CP2K calculations with PBEsol supplied the density, volume per atom and minimum direct gap of the 7 crystals of space group P-3m1 that contain selenium tabulated below. Unlike the other columns, the mean atomic mass requires no calculation beyond the formula.

```
crystal,density (g/cm³),volume per atom (Å³),mean atomic mass (u),minimum direct gap (eV)
La2Se3,5.8,29.7,102.95,1.6
Ba3SeO2,5.8,25.2,87.16,1.6
Ca3SeO2,3.7,17.1,38.53,1.6
La2SeO2,6.3,20.5,77.76,2.6
Pb3TeSe2,8.0,31.3,151.19,0.3
Sr3SeO2,5.0,20.8,62.30,1.7
RbAu3Se2,8.3,28.0,139.05,1.4
```

In most cases, a crystal whose mean atomic mass is higher also has a higher density. La2Se3 runs against this tendency: its mean atomic mass of 102.95 u is higher than that of La2SeO2 (77.76 u), yet its density, 5.8 g/cm³, is lower than the 6.3 g/cm³ of La2SeO2. With more room per atom (29.7 Å³ compared with 20.5 Å³ for La2SeO2), La2Se3 is less dense even though its atoms are heavier. Density is the mean atomic mass divided by the volume per atom, and here the volume wins. Averaged over the 4 crystals that contain oxygen, the density is 5.2 g/cm³, against 7.4 g/cm³ for the rest.